Calculated with PBEsol in Quantum ESPRESSO 7.5, the longitudinal speed of sound, linear thermal expansion coefficient at 300 K, transverse speed of sound and shear modulus of 18 crystals of three elements are collected in the table below.

```
crystal	longitudinal speed of sound (km/s)	linear thermal expansion at 300 K (×10⁻⁶/K)	transverse speed of sound (km/s)	shear modulus (GPa)
Zn2SO (P-4m2)	5.56	6	2.7	35.11
B3PN2 (I-4m2)	13.57	3	8.7	253.94
Sc2AsP (P4/mmm)	6.49	10	3.8	61.68
ScAuO2 (P6_3/mmc)	4.99	5	2.3	43.61
ReTeS (F-43m)	3.95	6	2.2	45.66
Sr4Se3S (Pm-3m)	4.45	15	2.6	30.46
ScVO4 (Cmcm)	6.62	5	3.7	47.32
YScS2 (P4/mmm)	6.33	13	3.4	51.88
GaAlAs2 (R3m)	5.29	5	3.0	41.23
Ta2VB6 (R-3m)	7.72	6	4.7	222.98
ZnCdTe2 (R3m)	3.46	7	1.8	17.83
SrCd2As2 (P-3m1)	3.90	15	2.2	30.04
NbAlRu2 (P4/mmm)	6.54	7	3.6	118.90
HfTaB4 (Pmmm)	7.17	6	4.5	240.56
Na2IBr (P4/mmm)	3.03	47	1.7	10.18
Ga2SbP (P-4m2)	4.80	6	2.8	38.82
B3Sb2As (Imm2)	6.43	4	4.1	97.44
ScAlIr2 (P4/mmm)	5.15	8	2.8	97.62
```

Crystals with a higher shear modulus mostly have a higher transverse speed of sound as well. The tendency does not hold for ScAlIr2 and ScVO4. Of the two, ScAlIr2 has the higher shear modulus (97.62 GPa against 47.32 GPa), while its transverse speed of sound is lower: 2.8 km/s against 3.7 km/s.